For 18 elemental crystals, the Young's modulus and bulk modulus given below were calculated with rev-vdW-DF2, using CP2K 2026.2.

```
crystal       Young's modulus (GPa)  bulk modulus (GPa)
Sr (hcp)                      16.70                  12
Li (bcc)                      13.64                  13
Sn (diamond)                  48.78                  33
Ge (diamond)                  99.50                  57
Al (fcc)                      70.24                  73
Ti (fcc)                      94.10                 113
Ti (P6/mmm)                  152.53                 118
Nb (bcc)                      73.69                 177
Ta (bcc)                     177.17                 199
Mo (bcc)                     310.64                 266
Mn (fcc)                     330.05                 287
Tc (fcc)                     373.30                 309
W (bcc)                      397.96                 312
Ir (fcc)                     583.27                 366
Re (fcc)                     490.98                 379
C (Ia-3)                    1059.19                 383
C (diamond)                 1109.46                 429
C (P6_3/mmc)                1114.30                 430
```

The Young's modulus is highest for C (P6_3/mmc), at 1114.30 GPa, and lowest for Li, at 13.64 GPa. Where the Young's modulus is higher, the bulk modulus is mostly higher too. Ge departs from this tendency: its Young's modulus is higher than that of Nb (99.50 GPa against 73.69 GPa), yet its bulk modulus is lower (57 GPa against 177 GPa). The 3 crystals that contain carbon have a mean Young's modulus of 1094.32 GPa, the others a mean of 215.50 GPa.